**Calculated minimum direct gap and effective electron mass of crystals of space group Fm-3m**

The minimum direct gap and effective electron mass of 7 crystals of space group Fm-3m were calculated with PBE in FLEUR, and the results are collected in the following table. The crystal structures used here had previously been relaxed with PBEsol.

| crystal | minimum direct gap (eV) | electron mass (mₑ) |
|---|---|---|
| Na2TaNbO6 | 2.002 | 0.41 |
| Rb2KScF6 | 6.662 | 0.53 |
| Cs2NaInCl6 | 3.195 | 0.44 |
| Li3Sb | 2.456 | 0.37 |
| K3Bi | 0.304 | 0.05 |
| BaCaHf2O6 | 3.715 | 0.49 |
| YNbPb2O6 | 2.316 | 0.28 |

The minimum direct gap ranges from 0.304 eV for K3Bi to 6.662 eV for Rb2KScF6. A larger minimum direct gap is, for most entries, accompanied by a larger effective electron mass. One exception concerns Li3Sb and Na2TaNbO6. The minimum direct gap is larger for Li3Sb (2.456 eV) than for Na2TaNbO6 (2.002 eV), whereas the effective electron mass is smaller for Li3Sb (0.37 mₑ) than for Na2TaNbO6 (0.41 mₑ).